**Computed elastic constant C11 and mean nearest-neighbour distance across crystals that contain lithium**

The table lists elastic constant C11 and mean nearest-neighbour distance for 11 crystals that contain lithium. All values were calculated with PET-OMAD-S in UPET 0.3.1.

```
crystal         structure  C11 (GPa)  mean nearest-neighbour distance (Å)
Li3Mg               Fm-3m      21.20                                 2.96
LiGaSnS4              I-4      35.99                                 2.32
BaLi3GaTe4          P-43m      41.32                                 2.80
Li3Au          Cu3Au type      41.56                                 2.79
Li2TlCd             F-43m      43.48                                 2.92
LiMgSb       half-Heusler      64.29                                 2.86
LiIn3As2Se2         P-4m2      78.06                                 2.59
NaLiSc2Te4         P4/mmm     103.51                                 2.89
LiSb               P4/mmm     105.43                                 3.07
LiGaAuPt            F-43m     120.04                                 2.68
LiGaS2              P-3m1     136.98                                 2.49
```

Elastic constant C11 and mean nearest-neighbour distance do not follow each other in any clear way in this set. Compare the two ends. LiSb shows the largest mean nearest-neighbour distance, 3.07 Å. LiGaSnS4 shows the smallest mean nearest-neighbour distance, 2.32 Å.